Shear modulus, elastic constant C44 and formation energy across crystals that contain selenium

Unnamed-code calculations at the r2SCAN level gave the shear modulus, elastic constant C44 and formation energy of the 7 crystals that contain selenium listed here.

```
crystal     structure  shear modulus (GPa)  C44 (GPa)  formation energy (eV/atom)
Hg6Se5S            R3                   13         11                      -0.245
PdSe2            Pa-3                   15         28                      -0.286
GaAg2BSe4         I-4                   15         10                      -0.335
LiAlCo4Se8      F-43m                   41         52                      -0.565
In2CdSe4          I-4                   16         23                      -0.738
ZnCd2Se2S       I-4m2                   20         28                      -0.801
ZnCd5SeS5        P31m                   19         16                      -0.832
```

The formation energy is highest for Hg6Se5S (-0.245 eV/atom) and lowest for ZnCd5SeS5 (-0.832 eV/atom). Crystals with a higher formation energy mostly have a lower shear modulus. Compare LiAlCo4Se8 and ZnCd5SeS5: the formation energy is -0.565 eV/atom against -0.832 eV/atom, the shear modulus 41 GPa against 19 GPa, so LiAlCo4Se8 combines a higher formation energy with a shear modulus that is higher. Averaged over the 3 crystals that contain cadmium, the formation energy is -0.790 eV/atom. The remaining crystals average -0.358 eV/atom.